# Computed minimum direct gap, volume per atom and density in crystals of three elements

The table below lists the minimum direct gap, volume per atom and density of 17 crystals of three elements, which I calculated with PBEsol in Quantum ESPRESSO. The mean atomic mass was not a result of the calculations but followed from the formula.

| crystal | structure | minimum direct gap (eV) | volume per atom (Å³) | mean atomic mass (u) | density (g/cm³) |
|---|---|---|---|---|---|
| LiScO2 | I4_1/amd | 3.94 | 10.0 | 21.0 | 3.49 |
| Rb5NaSe3 | P-62m | 1.08 | 39.8 | 76.4 | 3.19 |
| Na2CO3 | C2/m | 3.98 | 11.4 | 17.7 | 2.58 |
| Al2CdS4 | I-4 | 2.85 | 22.1 | 42.1 | 3.16 |
| KLiSe2 | P6_3/mmc | 0.17 | 26.9 | 51.0 | 3.15 |
| GaBAs2 | Cm | 0.25 | 17.9 | 57.6 | 5.34 |
| BaAsH | R3m | 0.98 | 25.1 | 71.1 | 4.70 |
| LiNO2 | Imm2 | 2.22 | 10.1 | 13.2 | 2.17 |
| Rb3BrO | Pm-3m | 0.40 | 32.2 | 70.5 | 3.63 |
| LaY3O6 | Cm | 4.18 | 14.0 | 50.2 | 5.97 |
| LiBO2 | I-42d | 7.30 | 7.2 | 12.4 | 2.88 |
| Al5BN6 | R3 | 4.31 | 9.6 | 19.1 | 3.30 |
| ZnSiN2 | R-3m | 2.79 | 8.5 | 30.4 | 5.91 |
| BaGeF6 | R-3m | 5.86 | 13.7 | 40.5 | 4.89 |
| Ca4Bi2O | I4/mmm | 1.03 | 25.7 | 84.9 | 5.48 |
| CaMg2As2 | P-3m1 | 1.58 | 22.9 | 47.7 | 3.46 |
| V2ZnO6 | C2/m | 2.24 | 10.8 | 29.3 | 4.48 |

There was a general tendency for a higher mean atomic mass to go with a larger volume per atom. ZnSiN2 and Na2CO3 did not fit this. The mean atomic mass of ZnSiN2 was higher (30.4 u against 17.7 u), but its volume per atom was smaller, 8.5 Å³ against 11.4 Å³.